Table of longitudinal speed of sound, maximum zone-centre phonon frequency without LO shift and density for crystals that contain oxygen

The longitudinal speed of sound, maximum zone-centre phonon frequency without LO shift and density of 17 crystals that contain oxygen follow. They were calculated with the chgnet package, using CHGNet 0.3.0.

\begin{tabular}{lrrr}
\hline
crystal & longitudinal speed of sound (km/s) & max. phonon at Γ, no LO shift (cm⁻¹) & density (g/cm³) \\
\hline
LaPrV2O6 (P4/mmm) & 5.7 & 533 & 6.428 \\
TaSO (Cmmm) & 4.9 & 544 & 8.225 \\
Mg5CoO6 (P3m1) & 6.8 & 549 & 3.109 \\
CrFe3O6 (R3) & 6.5 & 560 & 4.976 \\
ScFe3O6 (R3) & 6.7 & 568 & 4.661 \\
Ba2NbFeO6 (Amm2) & 5.6 & 648 & 6.135 \\
ReMoN2O2 (Pc) & 5.5 & 660 & 8.870 \\
SnO2 (P4\_2/mnm) & 5.8 & 661 & 6.623 \\
FeSbO4 (I4\_1md) & 6.0 & 666 & 5.803 \\
Sr3HfNb2O9 (P4/mmm) & 6.0 & 685 & 6.143 \\
Ba2NbBiO6 (P4/mmm) & 4.9 & 695 & 6.787 \\
MgSnO3 (cubic perovskite) & 7.4 & 722 & 4.850 \\
WGeO5 (Pmma) & 6.8 & 747 & 7.009 \\
ZrGeO4 (Pmn2\_1) & 7.3 & 751 & 5.484 \\
La2ScFeO6 (P4/mmm) & 6.5 & 802 & 6.081 \\
Sr2VGaO6 (Fm-3m) & 6.4 & 839 & 5.496 \\
W3MoO12 (Cm) & 5.8 & 979 & 6.006 \\
\hline
\end{tabular}

As a rule, the longitudinal speed of sound is lower where the density is higher. The rule is not strict. Compare WGeO5 and W3MoO12. The density of WGeO5 is higher: 7.009 g/cm³ against 6.006 g/cm³. But its longitudinal speed of sound is higher: 6.8 km/s against 5.8 km/s. The mean longitudinal speed of sound is 5.5 km/s for the 3 crystals that contain niobium, and 6.3 km/s for the rest.